### The band gaps of crystals that contain bismuth

The table below lists the band gaps of 8 crystals that contain bismuth, calculated with r2SCAN in VASP 6.6.1. The crystal structures used in these calculations had previously been relaxed with PBE+D3(BJ). The mean atomic mass in the table is not a calculated result but follows directly from the chemical formula.

\begin{tabular}{lrrr}
\hline
crystal & structure & mean atomic mass (u) & band gap (eV) \\
\hline
NbBi2SbCl2 & P3m1 & 117.25 & 0.0 \\
LaBiS2O & P4/nmm & 85.60 & 1.1 \\
BiSbSe3 & Cm & 113.53 & 0.4 \\
AlBiO3 & R3c & 56.79 & 3.3 \\
BiSbSe3 & R3m & 113.53 & 0.1 \\
BiSbS3 & C2/m & 85.38 & 0.4 \\
BiSbTe4 & P-6m2 & 140.19 & 0.0 \\
BiSb3Te6 & Pm & 133.99 & 0.3 \\
\hline
\end{tabular}

For most pairs of crystals, the one with the larger band gap has the lower mean atomic mass. The comparison of LaBiS2O with BiSbS3 departs from the trend: the band gap is 1.1 eV for LaBiS2O and 0.4 eV for BiSbS3, but the mean atomic mass is 85.60 u and 85.38 u, so LaBiS2O has the higher value.